# Lattice parameter a, formation energy and density for a set of crystals of space group P-3m1 that contain sulfur

The table below lists lattice parameter a, formation energy and density for 11 crystals of space group P-3m1 that contain sulfur. All values were calculated with vdW-DF-cx in SIESTA.

| crystal | a (Å) | formation energy (eV/atom) | density (g/cm³) |
|---|---|---|---|
| Sc2Ge2S5 | 3.7574 | -1.3746 | 3.5 |
| MoSn4S10 | 3.6122 | -0.6502 | 4.6 |
| Hf2TiS6 | 3.5358 | -1.7318 | 5.3 |
| La2SO2 | 4.0356 | -3.3987 | 5.8 |
| MoSeS | 3.2302 | -0.9535 | 6.0 |
| WSnS4 | 3.3724 | -0.6404 | 6.1 |
| NbWS4 | 3.2320 | -1.2593 | 6.2 |
| Hf3Se2S4 | 3.6466 | -1.6784 | 6.7 |
| TaWS4 | 3.2316 | -1.2504 | 7.5 |
| ReWS4 | 3.1581 | -0.8606 | 8.0 |
| Bi2S | 4.1226 | -0.2515 | 8.5 |

The lattice parameter a does not follow the density in any obvious way here. On average, the lattice parameter a is 3.2485 Å for the 4 crystals that contain tungsten and 3.7058 Å for the others.